The density and volume per atom of 9 elemental crystals were calculated with rPW86PBE in ABACUS, and the results are collected in the following table.

```
crystal  structure  density (g/cm³)  volume per atom (Å³)
Au             fcc             17.0                 19.23
Ta             bcc             16.0                 18.76
Hf             hcp             12.9                 22.94
Pb             fcc             10.1                 34.03
Ni             fcc              8.6                 11.27
Cu             fcc              8.5                 12.45
Al             fcc              2.7                 16.60
Si         diamond              2.2                 20.92
Na             bcc              1.0                 36.49
```

No clear connection between the volume per atom and the density can be read from these values. Dividing the mean atomic mass, in u, by the volume per atom, in Å³, and multiplying by 1.6605 gives the density in g/cm³.